# Calculated change in volume per atom and distance to the site's neighbours of point defects in crystals that contain cadmium

The table lists 18 point defects in crystals that contain cadmium with their change in volume per atom and distance to the site's neighbours. All values were calculated with r2SCAN in VASP 6.6.1.

| crystal | crystal structure | defect | change in volume (%) | mean distance to neighbours (Å) |
|---|---|---|---|---|
| CdPb4Te5 | I4/m | I-doped, cell of 40 atoms | 0.693 | 3.40 |
| SrCd | CsCl type | 3.7% Zr | -2.056 | 3.12 |
| MgCdS2 | P4/mmm | I-doped, cell of 32 atoms | 3.399 | 2.92 |
| Li4Mg3Cd | R-3m | In-doped, cell of 32 atoms | -1.128 | 2.88 |
| CaCd2P2 | P-3m1 | 25% S | 1.601 | 2.86 |
| CdSn2Te2Se | P3m1 | P-doped, cell of 24 atoms | -2.026 | 2.83 |
| BaCd2P2 | P-3m1 | Sn-doped, cell of 30 atoms | 2.218 | 2.83 |
| ZnCd3Se2S2 | P3m1 | Bi-doped, cell of 32 atoms | 1.412 | 2.80 |
| Mg2Cd2Te3Se | C2 | 16.7% Sb | -0.173 | 2.80 |
| Cd8Te5Se3 | Pm | 12.5% In | 1.969 | 2.79 |
| CdTe | wurtzite | 25% Ga | -1.796 | 2.76 |
| Li2CdPd | Heusler | 25% In | 0.011 | 2.72 |
| HgCdTe2 | P-4m2 | Ga-doped, cell of 32 atoms | 0.201 | 2.70 |
| CdGeP2 | I-42d | Pb-doped, cell of 32 atoms | 2.386 | 2.58 |
| Cr2CdSe4 | spinel | Ga-doped, cell of 28 atoms | -0.770 | 2.49 |
| Zn2CdO3 | P6_3mc | P-doped, cell of 36 atoms | 2.417 | 2.41 |
| MgCd3O4 | Amm2 | Sb-doped, cell of 32 atoms | 1.277 | 2.11 |
| ZnCdO2 | R3m | 14.3% Sn | 0.438 | 2.08 |

We see no clear link between the change in volume per atom and the distance to the site's neighbours in these data. The mean distance to the site's neighbours is 2.20 Å for the 3 crystals that contain oxygen, and 2.83 Å for the rest.